# Survey of maximum atomic spin moment, work function and surface energy across films with (110) faces that contain cobalt

This table gives the maximum atomic spin moment, work function and surface energy of 9 films with (110) faces that contain cobalt. The values are results of calculations with PBEsol in Quantum ESPRESSO.

| crystal | crystal structure | film | max. spin moment of an atom (μB) | work function (eV) | surface energy (J/m²) |
|---|---|---|---|---|---|
| FeCo4(110) | I4/mmm | 6.9 Å | 2.9 | 4.7 | 2.934 |
| MnFeCo2(110) | P4mm | 3.4 Å | 3.4 | 4.7 | 2.874 |
| Fe2CoNi(110) | Pmmm | 6.1 Å | 2.7 | 5.0 | 2.518 |
| FeCo2NiB2(110) | Fmm2 | 3.6 Å | 2.5 | 4.5 | 2.775 |
| Co3Pd(110) | Pmmm | 6.2 Å | 1.9 | 5.1 | 2.139 |
| CoSi2(110) | P4/mmm | 3.8 Å | 0.0 | 4.9 | 1.682 |
| Fe3CoNiPt(110) | P4mm | 7.5 Å | 2.9 | 4.9 | 2.561 |
| CoAg2Sn(110) | F-43m | 9.0 Å | 1.3 | 4.6 | 0.984 |
| CoNi2Cu2(110) | I4/mmm | 6.9 Å | 1.9 | 4.8 | 2.339 |

Crystals with a higher surface energy tend to have a larger maximum atomic spin moment as well. The rule is not strict. Compare FeCo4(110) and MnFeCo2(110). The surface energy of FeCo4(110) is higher, at 2.934 J/m² against 2.874 J/m². Yet its maximum atomic spin moment is smaller: 2.9 μB against 3.4 μB. At the top of the range lies FeCo4(110), with a surface energy of 2.934 J/m². At the bottom lies CoAg2Sn(110), with 0.984 J/m².